This table gathers band gap and ionisation energy for 11 films that contain sulfur. All of them came from HSE06 calculations run in VASP. The atomic positions and cells came from an earlier relaxation with PBEsol.

\begin{tabular}{lrrrr}
\hline
crystal & crystal structure & film & band gap (eV) & ionisation energy (eV) \\
\hline
SnSeS(110) & I4\_1md & 7.9 Å & 1.5 & 6.34 \\
NiS(101) & P4\_2/mmc & 8.5 Å & 1.5 & 6.14 \\
TiSnS4(110) & Imma & 12.5 Å & 1.3 & 6.58 \\
AlAgS2(110) & I-42d & 4.0 Å & 3.8 & 7.01 \\
Ge3Te2S(010) & Cm & 8.1 Å & 1.1 & 5.05 \\
Ge2SnS3(11-20) & P3m1 & 5.8 Å & 0.8 & 4.62 \\
GeS2(110) & I-42d & 9.8 Å & 3.1 & 7.38 \\
CdZnS2(11-20) & R3m & 7.9 Å & 3.1 & 6.70 \\
CuBS2(110) & I-42d & 7.0 Å & 2.6 & 6.19 \\
Mg5SeS4(11-20) & R3m & 6.0 Å & 3.9 & 6.64 \\
Ge4SnTe4S(11-20) & R3m & 6.3 Å & 0.8 & 4.92 \\
\hline
\end{tabular}

The ionisation energy ranged from 4.62 eV for Ge2SnS3(11-20) to 7.38 eV for GeS2(110). Crystals with a higher ionisation energy mostly had a larger band gap as well. A counterexample came from GeS2(110) and Mg5SeS4(11-20): with 7.38 eV the ionisation energy of GeS2(110) was higher than the 6.64 eV of Mg5SeS4(11-20), but its band gap of 3.1 eV was smaller than 3.9 eV. The expected order also failed to hold for TiSnS4(110) and CuBS2(110). It was TiSnS4(110) that had the higher ionisation energy, 6.58 eV against 6.19 eV, but the band gap of TiSnS4(110) was smaller, 1.3 eV against 2.6 eV for CuBS2(110). For the 4 crystals that contain germanium, the average ionisation energy was 5.49 eV. The remaining crystals averaged 6.51 eV. TiSnS4(110) and Mg5SeS4(11-20) had nearly the same ionisation energy, 6.58 eV and 6.64 eV, but clearly different band gaps: 1.3 eV and 3.9 eV.